The following table gives the minimum direct gaps of 12 crystals of space group I-42d. The values are results of r2SCAN calculations carried out in GPAW 26.7.0. Structural relaxation preceded these calculations and was done with PBEsol. Mean atomic masses were obtained from the formulae rather than computed.

| crystal | minimum direct gap (eV) | mean atomic mass (u) |
|---|---|---|
| MgSiP2 | 1.553 | 29 |
| InAgSe2 | 0.327 | 95 |
| ZnSiAs2 | 1.415 | 61 |
| MgSiN2 | 4.284 | 20 |
| LiPN2 | 5.164 | 16 |
| LiGaSe2 | 2.741 | 59 |
| ZnGeAs2 | 0.624 | 72 |
| LiGaS2 | 3.701 | 35 |
| LiGaTe2 | 2.262 | 83 |
| GeSe2 | 2.114 | 77 |
| ZnSiP2 | 1.537 | 39 |
| NaPN2 | 5.397 | 20 |

No crystal in the table exceeds NaPN2 in minimum direct gap (5.397 eV), and none falls below InAgSe2 (0.327 eV). The mean atomic mass and the minimum direct gap broadly run against each other: crystals whose mean atomic mass is higher mostly have a smaller minimum direct gap. LiGaSe2 and MgSiP2 do not fit the pattern. With 59 u, LiGaSe2 has a higher mean atomic mass than MgSiP2 with 29 u, yet the minimum direct gap of LiGaSe2 (2.741 eV) is larger than that of MgSiP2 (1.553 eV). Dividing the table by whether the crystals contain nitrogen gives a mean minimum direct gap of 4.948 eV for the 3 that do and 1.808 eV for those that do not.